### Band gap, effective electron mass and effective hole mass of crystals that contain gallium from calculation

Calculations with PBE+D3(BJ) in CP2K supplied the band gap, effective electron mass and effective hole mass shown here for 12 crystals that contain gallium. Structures used here were relaxed beforehand with PBE. The mean atomic mass needs no calculation beyond the formula itself.

```
crystal,structure,mean atomic mass (u),band gap (eV),electron mass (mₑ),hole mass (mₑ)
Al2GaInSb4,P-4m2,90.69,0.31,0.026,0.060
Ga2Tl2SeS3,Pm,90.42,1.01,0.373,1.496
Al8GaInSb10,Cm,80.90,0.76,0.074,0.136
Rb3GaP2,C2/c,64.68,1.05,0.316,1.817
Al8GaInAs10,Cm,57.48,1.17,0.088,0.396
Lu4Al3GaO12,R3,52.13,3.63,0.408,1.779
AlGaInP3,Cc,50.74,1.54,0.117,0.234
AlGa6InP8,Pm,50.50,1.28,0.115,0.218
Al2Ga6P7N,Pm,43.95,0.74,0.145,0.224
AlGa5N6,Cm,38.30,2.05,0.185,0.441
Li4AlGa2InO8,C2,27.31,2.81,0.428,1.761
GaAl3N4,Pm,25.84,3.44,0.274,0.696
```

Effective hole mass and effective electron mass tend to rise together here: where the effective hole mass is larger, the effective electron mass is usually larger too. Consider Rb3GaP2 and Li4AlGa2InO8. Although the effective hole mass of Rb3GaP2 is larger (1.817 mₑ against 1.761 mₑ), its effective electron mass is smaller: 0.316 mₑ against 0.428 mₑ. Li4AlGa2InO8 has the largest effective electron mass in the table, at 0.428 mₑ, and Al2GaInSb4 the smallest, at 0.026 mₑ.